### Calculated maximum atomic spin moments of crystals of space group C2/m

We ran optB88-vdW calculations in SIESTA 5.4.2 on 9 crystals of space group C2/m and collected their maximum atomic spin moments in the table below. The crystal structures were relaxed beforehand with PBE, not with the method used for these values. Unlike the other columns, the mean atomic mass is simply worked out from the formula.

| crystal | max. spin moment of an atom (μB) | mean atomic mass (u) |
|---|---|---|
| Mn3NiTe4 | 3.86 | 92 |
| Sc2CoMoO6 | 1.85 | 34 |
| Mn3CrO8 | 2.47 | 29 |
| Mn3CoTe4 | 3.84 | 92 |
| Sc2CoRuO6 | 1.35 | 35 |
| FeNi4 | 2.72 | 58 |
| Sc2NbCoO6 | 1.95 | 34 |
| Mn3CrTe4 | 4.02 | 91 |
| Mn3FeTe4 | 3.97 | 91 |

Crystals with a higher mean atomic mass tend to have a larger maximum atomic spin moment as well, though this is a tendency and not a strict rule. An exception to watch for is Sc2CoRuO6. Its mean atomic mass of 35 u is above the 29 u of Mn3CrO8, and still its maximum atomic spin moment (1.35 μB) is smaller than that of Mn3CrO8 (2.47 μB). The mean maximum atomic spin moment is 3.92 μB among the 4 crystals that contain tellurium and 2.07 μB among the rest.